Listed are 7 crystals that contain sulfur with their band gaps, as calculated in VASP 6.6.1 with M08-SO. The structures used here came from an earlier relaxation with r2SCAN. The mean atomic mass came from the formula, not from the calculations.

```
crystal             mean atomic mass (u)  band gap (eV)
Zn3Be2TeS4 (R3m)                      47            4.1
Mg2Zn3TeS4 (R3m)                      50            2.9
ZnGaAsS (R3m)                         61            3.4
Zn3Ga3SbAs2S3 (Cm)                    64            3.0
Zn3Cd2TeS4 (R3m)                      68            2.1
ZnGaSbS (R3m)                         72            2.0
Zn3Hg2TeS4 (R3m)                      85            1.4
```

The band gap ranged from 1.4 eV for Zn3Hg2TeS4 to 4.1 eV for Zn3Be2TeS4. A tendency showed between mean atomic mass and band gap: as one rose, the other mostly fell. ZnGaAsS and Mg2Zn3TeS4 did not fit the tendency. ZnGaAsS had the higher mean atomic mass, 61 u against 50 u, and still the larger band gap, 3.4 eV against 2.9 eV.